In the table below are the maximum shift of a host atom, defect formation energy and outward shift of the neighbours of 16 point defects in crystals that contain silicon. These values were not taken from elsewhere but calculated by us with r2SCAN in VASP 6.6.1.

\begin{tabular}{lrrrrr}
\hline
crystal & crystal structure & defect & max. shift of a host atom (Å) & defect formation energy (eV) & mean outward shift of neighbours (Å) \\
\hline
W2MoSi6 & C222 & W-on-Si antisite (next to 3 Mo, 5 Si and 2 W), cell of 36 atoms & 0.07 & 3.3 & 0.0 \\
MgSiAs2 & I-42d & Mg-on-Si antisite, cell of 32 atoms & 0.21 & 1.3 & 0.2 \\
Si2Ge & Imm2 & Ge vacancy, cell of 29 atoms & 0.48 & 4.1 & -0.3 \\
NaAlSi & P4/nmm & Al-on-Na antisite, cell of 24 atoms & 0.10 & 1.8 & 0.0 \\
MoSiC2 & R3m & Si vacancy, cell of 27 atoms & 0.32 & 3.5 & 0.3 \\
HfPtSi2 & Pmn2\_1 & Pt vacancy, cell of 31 atoms & 0.15 & 2.0 & 0.0 \\
CoSi & P2\_13 & Si-on-Co antisite, cell of 32 atoms & 0.15 & 2.7 & 0.0 \\
SiO2 & C2/c & O vacancy (site 5 of 5), cell of 23 atoms & 0.41 & 5.9 & -0.3 \\
CeCu2Si2 & I4/mmm & Ce vacancy, cell of 24 atoms & 0.02 & 4.5 & 0.0 \\
Si3Sn & R3m & Sn vacancy, cell of 27 atoms & 0.68 & 3.5 & -0.5 \\
Li2SiO3 & Cmc2\_1 & Li-on-Si antisite, cell of 36 atoms & 0.40 & 10.2 & 0.1 \\
SiGe7Sn4 & P3m1 & Sn vacancy (site 2 of 4), cell of 35 atoms & 0.59 & 2.4 & -0.6 \\
MgSiN2 & I-42d & Si vacancy, cell of 31 atoms & 0.34 & 11.2 & 0.3 \\
CoNi3Si8 & I4/mmm & Ni vacancy (site 1 of 2), cell of 23 atoms & 0.11 & 2.9 & -0.1 \\
Si7Ge3Sn2 & P3m1 & Ge vacancy (site 2 of 3), cell of 35 atoms & 0.37 & 3.7 & -0.2 \\
TaSiC2 & P3m1 & Ta vacancy, cell of 35 atoms & 0.45 & 2.5 & 0.1 \\
\hline
\end{tabular}

Of all the entries, the Si vacancy in MgSiN2 shows the highest defect formation energy, namely 11.2 eV, and the Mg-on-Si antisite in MgSiAs2 the lowest, namely 1.3 eV. We see no clear relation between the maximum shift of a host atom and the defect formation energy in this table. The defects are neutral, and their energies refer to atoms exchanged with the pure elements.